**Table of elastic constant C33 and maximum zone-centre phonon frequency without LO shift for crystals of space group P4/mmm**

Please find below the elastic constant C33 and maximum zone-centre phonon frequency without LO shift of 14 crystals of space group P4/mmm, which I calculated with MACE-MPA-0 in MACE. The mean atomic mass follows from the formula alone and was not calculated.

```
crystal     mean atomic mass (u)  C33 (GPa)  max. phonon at Γ, no LO shift (cm⁻¹)
Sr2Hf3PbO9                 70.79      323.4                                   800
KGdSn2O6                   52.98      305.1                                   726
La2Ti2SeO5                 53.25      143.4                                   602
CaCdO2                     46.12      175.8                                   582
DyYN2                      69.86      316.3                                   428
Ba3CaSb2O                 101.66      105.4                                   364
Fe2CoNi8Pd                 62.22      299.8                                   256
AlCu2Ir                    86.57      270.0                                   255
Fe9CoPd2                   64.53      216.7                                   255
CsCaI2Cl                   92.45       45.3                                   230
LiLaIn6                   104.35       56.5                                   218
CsSrI2Cl                  101.96       42.7                                   214
CsBaI2Cl                  111.90       37.5                                   205
Y2ZnRh                     86.53      110.6                                   149
```

In the table, Sr2Hf3PbO9 has the highest elastic constant C33 and CsBaI2Cl the lowest elastic constant C33, with values of 323.4 GPa and 37.5 GPa respectively. Crystals with a higher elastic constant C33 tend, on the whole, to have a higher maximum zone-centre phonon frequency without LO shift as well. For Fe2CoNi8Pd and La2Ti2SeO5 the tendency is reversed. The elastic constant C33 is 299.8 GPa for Fe2CoNi8Pd and 143.4 GPa for La2Ti2SeO5, while the maximum zone-centre phonon frequency without LO shift is 256 cm⁻¹ and 602 cm⁻¹, so that the maximum zone-centre phonon frequency without LO shift of Fe2CoNi8Pd is lower despite its higher elastic constant C33. The series CsCaI2Cl 45.3 GPa, CsSrI2Cl 42.7 GPa, CsBaI2Cl 37.5 GPa varies a single element down its group, and the elastic constant C33 drops with each step. Taking separately the 3 crystals that contain chlorine, I find a mean elastic constant C33 of 41.8 GPa, compared with 211.2 GPa for the other crystals.